**Minimum direct gap and mean nearest-neighbour distance of crystals of three elements from calculation**

We calculate the minimum direct gap and mean nearest-neighbour distance of 20 crystals of three elements with PW91, using SIESTA, and collect the results in the table below.

<table>
<tr><th>crystal</th><th>structure</th><th>minimum direct gap (eV)</th><th>mean nearest-neighbour distance (Å)</th></tr>
<tr><td>GaInN2</td><td>P3m1</td><td>0.172</td><td>2.03</td></tr>
<tr><td>SiSn3O8</td><td>Cmmm</td><td>0.420</td><td>1.94</td></tr>
<tr><td>ZnPdP4</td><td>Pc</td><td>0.779</td><td>2.29</td></tr>
<tr><td>CuRhO2</td><td>R-3m</td><td>0.960</td><td>1.91</td></tr>
<tr><td>Zn2TeS</td><td>P-4m2</td><td>1.088</td><td>2.46</td></tr>
<tr><td>Ga2CdSe4</td><td>I-4</td><td>1.322</td><td>2.50</td></tr>
<tr><td>Mg2AsI</td><td>P3m1</td><td>1.506</td><td>2.75</td></tr>
<tr><td>Mg6ZnSe7</td><td>R-3m</td><td>1.566</td><td>2.75</td></tr>
<tr><td>RbAuSe</td><td>Cmcm</td><td>1.997</td><td>2.82</td></tr>
<tr><td>YAlN2</td><td>R-3m</td><td>2.155</td><td>2.23</td></tr>
<tr><td>ScGaN2</td><td>P3m1</td><td>2.247</td><td>2.02</td></tr>
<tr><td>BaTiO3</td><td>P4mm</td><td>2.290</td><td>2.10</td></tr>
<tr><td>HfTiO4</td><td>P-4m2</td><td>2.383</td><td>1.99</td></tr>
<tr><td>Mg2SeS</td><td>P3m1</td><td>2.747</td><td>2.52</td></tr>
<tr><td>Mg3ZnS4</td><td>P3m1</td><td>2.763</td><td>2.43</td></tr>
<tr><td>Si2SnO6</td><td>C222</td><td>3.038</td><td>1.68</td></tr>
<tr><td>RbNbO3</td><td>Amm2</td><td>3.055</td><td>2.09</td></tr>
<tr><td>Si3GeO8</td><td>Pmmm</td><td>3.160</td><td>1.81</td></tr>
<tr><td>Ba2ZrO4</td><td>I4/mmm</td><td>3.168</td><td>2.27</td></tr>
<tr><td>K5LiF6</td><td>P-3m1</td><td>6.005</td><td>2.59</td></tr>
</table>

- Of all entries, RbAuSe shows the largest mean nearest-neighbour distance (2.82 Å) and Si2SnO6 the smallest (1.68 Å).
- In this table the mean nearest-neighbour distance does not follow the minimum direct gap in any clear way.
- The minimum direct gap is 3.160 eV for Si3GeO8 and 3.168 eV for Ba2ZrO4, almost equal. The mean nearest-neighbour distance, however, is 1.81 Å for Si3GeO8 and 2.27 Å for Ba2ZrO4.